# Calculated maximum atomic spin moments of crystals that contain hafnium

The values below are calculated with optB88-vdW in SIESTA and cover the maximum atomic spin moments of 6 crystals that contain hafnium. All crystal structures are relaxed beforehand with PBEsol. We take the mean atomic mass from the formula, so it does not depend on the calculations.

| crystal | mean atomic mass (u) | max. spin moment of an atom (μB) |
|---|---|---|
| HfTi2NbO8 (Cmm2) | 41.3 | 0.3 |
| HfTiNb2O8 (Pmm2) | 45.0 | 0.5 |
| Zr2HfVO8 (I-42m) | 45.0 | 0.9 |
| Hf2TiWO8 (Cmm2) | 59.7 | 1.0 |
| Zr2HfVO8 (P-4m2) | 45.0 | 1.1 |
| HfV3O8 (Pmmm) | 38.3 | 1.1 |

The maximum atomic spin moment and the mean atomic mass show no clear relation in this table. Crystals that contain vanadium, 3 in number, reach a mean maximum atomic spin moment of 1.0 μB, while the others reach 0.6 μB.